Band gap, mean nearest-neighbour distance and density of states near the Fermi level of crystals that contain calcium

We report the band gap, mean nearest-neighbour distance and density of states near the Fermi level of 17 crystals that contain calcium. The values were obtained from PBE calculations in VASP. The mean atomic mass in the table is not a result of the calculations. It follows directly from the chemical formula.

| crystal | mean atomic mass (u) | band gap (eV) | mean nearest-neighbour distance (Å) | DOS within 0.2 eV of the Fermi level (states/eV per atom) |
|---|---|---|---|---|
| Ba3Ca2Bi3 (P-4m2) | 140 | 0.00 | 3.53 | 0.7 |
| CaZrGa2Pb2 (Amm2) | 114 | 0.00 | 2.94 | 0.6 |
| CaMnSb2 (I4/mmm) | 85 | 0.00 | 2.95 | 0.6 |
| CaMgSn2 (P4/mmm) | 75 | 0.00 | 3.29 | 0.4 |
| CaAgGe (P-62m) | 74 | 0.00 | 2.87 | 0.5 |
| CaOsS3 (cubic perovskite) | 65 | 0.00 | 2.55 | 1.0 |
| CaRu2PbO6 (P4/mmm) | 55 | 0.00 | 2.13 | 0.4 |
| CaZrGa2Si2 (Imm2) | 54 | 0.00 | 2.57 | 0.3 |
| Ca2AgOsO6 (Fm-3m) | 47 | 0.00 | 2.13 | 0.8 |
| Ca2SbPS6 (Fm-3m) | 43 | 0.00 | 2.53 | 0.5 |
| CaLaAl8 (Cmmm) | 39 | 0.00 | 2.75 | 0.5 |
| Ca2NbRuO6 (P4/mmm) | 37 | 0.00 | 2.11 | 0.2 |
| Ca2VSbO6 (I4/m) | 35 | 0.00 | 2.08 | 0.5 |
| CaTiPN (R3m) | 33 | 0.00 | 2.34 | 0.2 |
| Ca2ZrFeO6 (Fm-3m) | 32 | 0.00 | 2.06 | 0.4 |
| CaSi2 (I4_1/amd) | 32 | 0.00 | 2.57 | 0.3 |
| CaAl2C2 (P2/m) | 24 | 0.00 | 2.09 | 0.3 |

The mean nearest-neighbour distance mostly increases with the mean atomic mass, so a higher mean atomic mass usually means a larger mean nearest-neighbour distance. The tendency does not hold for CaRu2PbO6 and CaSi2. Although CaRu2PbO6 has a higher mean atomic mass, 55 u compared with 32 u, its mean nearest-neighbour distance of 2.13 Å is smaller than the 2.57 Å of CaSi2.